### Computed volume per atom, Poisson's ratio and elastic constant C12 for crystals that contain sulfur

We calculated the volume per atom, Poisson's ratio and elastic constant C12 of 13 crystals that contain sulfur. The method was Stillinger-Weber, and the runs were done in LAMMPS.

| crystal | volume per atom (Å³) | Poisson's ratio | C12 (GPa) |
|---|---|---|---|
| Zn5HgTe3S3 (P3m1) | 25.01 | 0.33 | 75.4 |
| Zn6SeS5 (P-4m2) | 20.33 | 0.36 | 58.5 |
| Zn5Te2SeS2 (I-4m2) | 24.00 | 0.33 | 56.8 |
| HgS (zinc blende) | 25.13 | 0.34 | 56.5 |
| Zn4HgSe2S3 (R3m) | 21.96 | 0.34 | 56.3 |
| Zn3Hg3Te5S (P3m1) | 29.15 | 0.35 | 37.9 |
| ZnCd5Se4S2 (P3m1) | 25.83 | 0.26 | 37.3 |
| ZnCd2HgS4 (P-4m2) | 23.53 | 0.30 | 37.1 |
| Cd2TeS (I-42d) | 29.07 | 0.27 | 36.9 |
| Cd6TeSe3S2 (P3m1) | 27.64 | 0.26 | 33.3 |
| Cd4TeSeS2 (P3m1) | 27.62 | 0.26 | 33.2 |
| Cd4Te2SeS (R3m) | 29.93 | 0.28 | 31.1 |
| Cd5Te2Se2S (R3m) | 29.46 | 0.27 | 31.0 |

Put the volume per atom next to the elastic constant C12. Where the volume per atom is larger, the elastic constant C12 is mostly lower. Not every pair follows this. For Zn5HgTe3S3, the volume per atom is 25.01 Å³, above the 21.96 Å³ of Zn4HgSe2S3. But the elastic constant C12 of Zn5HgTe3S3 is 75.4 GPa, which is higher than the 56.3 GPa of Zn4HgSe2S3. Take the 8 crystals that contain tellurium as one group. Their volume per atom averages 27.73 Å³. Everything else averages 23.36 Å³.